For 10 crystals of space group P4/mmm, we calculated band gaps with PBE, using Quantum ESPRESSO 7.5. The results are given in the following table. The geometries were taken from an earlier relaxation with r2SCAN. Unlike the other columns, the mean atomic mass is taken from the formula and not from the calculations.

\begin{tabular}{lrr}
\hline
crystal & band gap (eV) & mean atomic mass (u) \\
\hline
CaMgF4 & 6.409 & 23.4 \\
Sr3ZrTi2O9 & 1.872 & 39.6 \\
Ca2ScNbO6 & 1.443 & 31.4 \\
K2PdCl4 & 1.416 & 46.6 \\
Sr2ScNbO6 & 0.842 & 40.9 \\
Ba2ScNbO6 & 0.614 & 50.9 \\
KHf2InO6 & 0.157 & 60.7 \\
BaNb2PbO6 & 0.000 & 62.6 \\
ZrNbPb2O6 & 0.000 & 69.5 \\
Ta2Al5Ru & 0.000 & 74.7 \\
\hline
\end{tabular}

Each step down the group in the series Ca2ScNbO6 1.443 eV, Sr2ScNbO6 0.842 eV, Ba2ScNbO6 0.614 eV brings a lower value of the band gap. When the crystals are compared pairwise, the one with the larger band gap mostly has the lower mean atomic mass. Against this trend, Sr3ZrTi2O9 has a larger band gap than Ca2ScNbO6 (1.872 eV versus 1.443 eV), and still the mean atomic mass of Sr3ZrTi2O9 is higher: 39.6 u against 31.4 u. The 7 crystals that contain oxygen have a mean band gap of 0.704 eV, the others one of 2.608 eV.

It is common for PBE to give band gaps that are smaller than those measured.